Calculations with MACE-MPA-0 in MACE gave the density, volume per atom and maximum zone-centre phonon frequency without LO shift of 9 crystals that contain lanthanum shown in the table. Mean atomic masses are obtained from the formulas and are independent of the calculations.

| crystal | density (g/cm³) | volume per atom (Å³) | mean atomic mass (u) | max. phonon at Γ, no LO shift (cm⁻¹) |
|---|---|---|---|---|
| LaZnAgAs2 (P3m1) | 6.67 | 23.009 | 92.40 | 177 |
| LaCoSb3 (C2/m) | 7.46 | 25.086 | 112.62 | 224 |
| LaGaGe (I-4m2) | 6.61 | 23.555 | 93.75 | 239 |
| LaScN2 (P4/mmm) | 5.67 | 15.514 | 52.97 | 425 |
| CaLa2TiO6 (P2_1/c) | 5.55 | 13.814 | 46.18 | 638 |
| La3Sc2TiO9 (Cmmm) | 5.91 | 13.094 | 46.57 | 740 |
| LaYTa2O8 (P2) | 7.39 | 13.438 | 59.81 | 763 |
| La2ScInO6 (Fm-3m) | 6.33 | 13.997 | 53.36 | 779 |
| LaYSc2O6 (P4/mmm) | 5.19 | 13.243 | 41.37 | 803 |

The data show a general tendency for volume per atom to fall as maximum zone-centre phonon frequency without LO shift rises. The tendency does not hold for La2ScInO6 compared with La3Sc2TiO9. Although La2ScInO6 has the higher maximum zone-centre phonon frequency without LO shift (779 cm⁻¹, against 740 cm⁻¹ for La3Sc2TiO9), its volume per atom of 13.997 Å³ is larger than the 13.094 Å³ of La3Sc2TiO9. The largest value of maximum zone-centre phonon frequency without LO shift belongs to LaYSc2O6 (803 cm⁻¹), the smallest to LaZnAgAs2 (177 cm⁻¹). The 5 crystals that contain oxygen have a mean maximum zone-centre phonon frequency without LO shift of 745 cm⁻¹. For the others, the mean is 266 cm⁻¹.